Below are 20 crystals that contain tin with their mean nearest-neighbour distance and Debye temperature. All values were calculated with SevenNet-l3i5 using SevenNet.

| crystal | mean nearest-neighbour distance (Å) | elastic Debye temperature (K) |
|---|---|---|
| Ag3Au5Sn8 (C2/m) | 2.871 | 140 |
| Cu4AgAu3Sn4 (Amm2) | 2.711 | 162 |
| FeSnPb (Ima2) | 2.805 | 163 |
| CdCu2SnTe4 (Ama2) | 2.666 | 166 |
| CoAg4PdSn2 (Pm) | 2.820 | 181 |
| Sn4Se5S3 (Cm) | 2.668 | 193 |
| CdSnAs2 (R-3m) | 2.860 | 202 |
| RbSnF3 (cubic perovskite) | 2.566 | 245 |
| Ge2SnO6 (C2) | 1.786 | 261 |
| SiSn (wurtzite) | 2.633 | 270 |
| Zr5AgSn3 (P6_3/mcm) | 2.943 | 272 |
| GeSnS2 (P4/mmm) | 2.831 | 286 |
| BaTiSnPbO6 (Aem2) | 2.066 | 292 |
| ZnSnO3 (Cm) | 1.991 | 303 |
| W3GeSn2O15 (Cm) | 1.933 | 384 |
| TiMn2SnO6 (R3) | 2.017 | 447 |
| Mg4SiGe2SnO12 (P1) | 1.820 | 501 |
| HfGeSn2O8 (P-1) | 1.992 | 524 |
| BaSrTiSnO6 (F-43m) | 2.174 | 537 |
| HfGe2SnO8 (P-1) | 1.942 | 563 |

Of all the entries, Zr5AgSn3 has the largest mean nearest-neighbour distance, at 2.943 Å. The smallest mean nearest-neighbour distance, 1.786 Å, is found for Ge2SnO6. On the whole, the Debye temperature falls as the mean nearest-neighbour distance rises. BaSrTiSnO6 and Ge2SnO6 run against this: BaSrTiSnO6 has the larger mean nearest-neighbour distance (2.174 Å against 1.786 Å), yet its Debye temperature is higher, 537 K against 261 K. Another exception is Zr5AgSn3. Although it has a larger mean nearest-neighbour distance than CdCu2SnTe4 (2.943 Å compared with 2.666 Å), its Debye temperature of 272 K is higher than the 166 K found for CdCu2SnTe4. The mean nearest-neighbour distance is almost equal for W3GeSn2O15 and HfGe2SnO8, at 1.933 Å and 1.942 Å, yet their Debye temperature differs clearly, 384 K against 563 K.

These results say nothing about whether every crystal listed can be made, and some of them exist only on paper.